Density and formation energy: calculated values for crystals of space group P4/mmm

This table gives calculated values of the density and formation energy for 10 crystals of space group P4/mmm, obtained with PBEsol in the unnamed code. The mean atomic mass follows from the formula of each crystal and therefore does not depend on the calculations.

| crystal | density (g/cm³) | formation energy (eV/atom) | mean atomic mass (u) |
|---|---|---|---|
| NiAu2Sn | 14.455 | -0.015 | 142.8 |
| Co2AuSn | 12.826 | 0.092 | 108.4 |
| TaMo5 | 11.674 | -0.088 | 110.1 |
| Al3AuRu2 | 9.539 | -0.640 | 80.0 |
| Fe2Ni2N | 7.955 | -0.089 | 48.6 |
| Al2CuRh | 7.022 | -0.656 | 55.1 |
| Ba2ScNbO6 | 6.130 | -3.174 | 50.9 |
| TaVAl6 | 5.443 | -0.299 | 49.2 |
| Cs2AuSbBr6 | 5.153 | -1.097 | 106.4 |
| K3Ta2NbS9 | 4.279 | -1.032 | 57.4 |

The formation energy is highest for Co2AuSn (0.092 eV/atom) and lowest for Ba2ScNbO6 (-3.174 eV/atom). Crystals with a higher density tend to have a higher formation energy. Al2CuRh and TaVAl6 run against this tendency. Although the density of Al2CuRh is higher, 7.022 g/cm³ as against 5.443 g/cm³, its formation energy (-0.656 eV/atom) is lower than that of TaVAl6 (-0.299 eV/atom). The tendency is also broken by Ba2ScNbO6 and K3Ta2NbS9. Although the density of Ba2ScNbO6 is higher, at 6.130 g/cm³ against 4.279 g/cm³, its formation energy of -3.174 eV/atom is lower than the -1.032 eV/atom of K3Ta2NbS9.